**Table of computed work function and density of states near the Fermi level for films with (110) faces**

We report the work function and density of states near the Fermi level of 11 films with (110) faces. Every value results from a calculation with WC in Quantum ESPRESSO 7.5. We relax all crystal structures with PBE before these calculations.

| crystal | crystal structure | film | work function (eV) | DOS within 0.2 eV of the Fermi level (states/eV per atom) |
|---|---|---|---|---|
| NiPtRu2(110) | P4mm | 7.6 Å | 5.20 | 1.35 |
| AlRu(110) | – | 11 Å, Al at the surface | 4.81 | 0.99 |
| WMo6(110) | C2/m | 8.7 Å | 4.41 | 0.94 |
| Ta2V3B5(110) | – | 8 Å, Ta at the surface | 4.40 | 0.61 |
| MgPd(110) | CsCl type | 11.3 Å | 4.17 | 0.41 |
| TaC(110) | – | 10 Å, Ta at the surface | 4.04 | 0.38 |
| In3Pb2Te5(110) | – | 11 Å, Pb at the surface | 4.04 | 0.37 |
| Al4W(110) | I4/m | 13.9 Å | 4.03 | 0.58 |
| LiMg2Ag(110) | Heusler | 7.1 Å | 3.79 | 0.54 |
| LaPtGe(110) | I4_1md | 6.1 Å | 3.57 | 0.72 |
| HfTiCN(110) | P4/mmm | 8.9 Å | 3.20 | 0.24 |

- The highest density of states near the Fermi level belongs to NiPtRu2(110) (1.35 states/eV per atom) and the lowest density of states near the Fermi level to HfTiCN(110) (0.24 states/eV per atom).
- The density of states near the Fermi level and the work function follow a common trend: where the density of states near the Fermi level is higher, the work function is usually larger too.
- The trend does not hold for LaPtGe(110) and MgPd(110). Although the density of states near the Fermi level of LaPtGe(110) is higher (0.72 states/eV per atom against 0.41 states/eV per atom), its work function is smaller (3.57 eV against 4.17 eV).